The table lists the formation energies of 11 crystals of space group P2/m, calculated with r2SCAN in VASP 6.6.1. The formula alone fixes the mean atomic mass, so this column does not depend on the calculations.

| crystal | mean atomic mass (u) | formation energy (eV/atom) |
|---|---|---|
| NbVO5 | 31.98 | −2.628 |
| Sc2AlIn3N6 | 45.45 | −0.840 |
| TaNb3O8 | 48.97 | −2.818 |
| ZrHfRu2N4 | 65.99 | −0.957 |
| TaNb3Se8 | 90.95 | −0.786 |
| Cd6Te5Se | 115.95 | −0.426 |
| Sn3Pb5Se8 | 126.49 | −0.573 |
| Pb4TeSeS2 | 137.44 | −0.611 |
| CuAu3Sn2Sb2 | 141.92 | −0.049 |
| Pb8TeSe6S | 143.19 | −0.648 |
| InBi | 161.90 | 0.035 |

In most cases, a crystal with a higher mean atomic mass also shows a higher formation energy. Compare Pb8TeSe6S with Cd6Te5Se: the mean atomic mass is 143.19 u for Pb8TeSe6S and 115.95 u for Cd6Te5Se, while the formation energy is −0.648 eV/atom and −0.426 eV/atom. So the crystal with the higher mean atomic mass here has the lower formation energy. The formation energy ranges from −2.818 eV/atom for TaNb3O8 to 0.035 eV/atom for InBi.